**Tabulated electron affinity, ionisation energy, band gap and mean nearest-neighbour distance of sheets that contain tellurium**

For 8 sheets that contain tellurium, the electron affinity, ionisation energy, band gap and mean nearest-neighbour distance were calculated with rSCAN in VASP. The values are collected in the following table.

\begin{tabular}{lrrrr}
\hline
crystal & electron affinity (eV) & ionisation energy (eV) & band gap (eV) & mean nearest-neighbour distance (Å) \\
\hline
InTe & 3.882 & 5.69 & 1.804 & 2.83 \\
GaTe & 3.784 & 5.55 & 1.761 & 2.55 \\
WTe2 & 3.788 & 4.90 & 1.117 & 2.73 \\
MnBiSbTe4 & 4.063 & 4.93 & 0.866 & 2.98 \\
PtTe2 & 4.142 & 4.98 & 0.838 & 2.69 \\
CdBiSbTe4 & 4.465 & 5.29 & 0.821 & 3.03 \\
ZrTe2 & 5.240 & 5.99 & 0.750 & 2.93 \\
BiSb3Te3Se3 & 4.679 & 5.39 & 0.716 & 2.89 \\
\hline
\end{tabular}

The band gap and the electron affinity tend to move in opposite directions: where the band gap is larger, the electron affinity is mostly smaller. The trend does not hold for InTe and GaTe. Although the band gap of InTe is larger, at 1.804 eV compared with 1.761 eV, its electron affinity is larger: 3.882 eV against 3.784 eV. With 5.240 eV, the electron affinity of ZrTe2 is the largest in the table. That of GaTe, 3.784 eV, is the smallest.